Calculated with LAK in VASP, the electron affinity, band gap and ionisation energy of 8 films that contain barium are listed here. Structures come from an earlier relaxation with r2SCAN.

| crystal | crystal structure | film | electron affinity (eV) | band gap (eV) | ionisation energy (eV) |
|---|---|---|---|---|---|
| BaCl2(001) | Pnma | 9.4 Å | 1.3 | 6.00 | 7.29 |
| BaCSNCl(010) | P2_1/m | 9.3 Å | 1.4 | 4.61 | 6.00 |
| BaGeO3(001) | P2_12_12_1 | 19.3 Å | 1.4 | 4.04 | 5.48 |
| BaO2(001) | I4/mmm | 10.1 Å | 1.7 | 2.98 | 4.70 |
| Ba2YNbO6(110) | Fm-3m | 6.0 Å | 2.7 | 2.50 | 5.25 |
| BaSrTe2(001) | – | 13 Å, Ba at the surface | 2.2 | 2.06 | 4.23 |
| BaCd2P2(10-11) | P-3m1 | 6.9 Å | 2.1 | 1.67 | 3.78 |
| Ba2TlPCl2(11-20) | P-6m2 | 8.9 Å | 2.3 | 0.64 | 2.92 |

Of all entries, Ba2YNbO6(110) has the largest electron affinity (2.7 eV) and BaCl2(001) the smallest (1.3 eV). As a rule, though not in every case, the crystals with a larger electron affinity have a smaller band gap. An exception is Ba2YNbO6(110). Its electron affinity, 2.7 eV, is larger than that of BaCd2P2(10-11), 2.1 eV, but its band gap, 2.50 eV, is larger than the 1.67 eV of BaCd2P2(10-11).